The numbers in this table are calculated, not measured: effective hole mass and minimum direct gap for 7 crystals of two elements, from PBE runs in CP2K. Structures come from an earlier relaxation with r2SCAN. The column for mean atomic mass is just taken from the formula, no calculation involved.

```
crystal          mean atomic mass (u)  hole mass (mₑ)  minimum direct gap (eV)
HfO2 (P2_1/c)                    70.2            2.47                      4.2
HfO2 (fluorite)                  70.2            0.73                      4.0
ZrO2 (fluorite)                  41.1            0.71                      3.9
GeO2 (Pccn)                      34.9            2.68                      3.3
TiO2 (fluorite)                  26.6            0.57                      1.8
ZnSe (wurtzite)                  72.2            0.26                      1.3
SnO2 (Pccn)                      50.2            0.52                      0.5
```

On the whole, crystals with a larger minimum direct gap also have a larger effective hole mass, though not every pair follows this. Compare HfO2 (fluorite) with GeO2: minimum direct gap is 4.0 eV and 3.3 eV, effective hole mass is 0.73 mₑ and 2.68 mₑ. So HfO2 (fluorite) has the larger minimum direct gap but the smaller effective hole mass.

The effective hole mass runs from 0.26 mₑ for ZnSe up to 2.68 mₑ for GeO2. The effective hole mass climbs steadily down the group: TiO2 0.57 mₑ, ZrO2 0.71 mₑ, HfO2 (fluorite) 0.73 mₑ.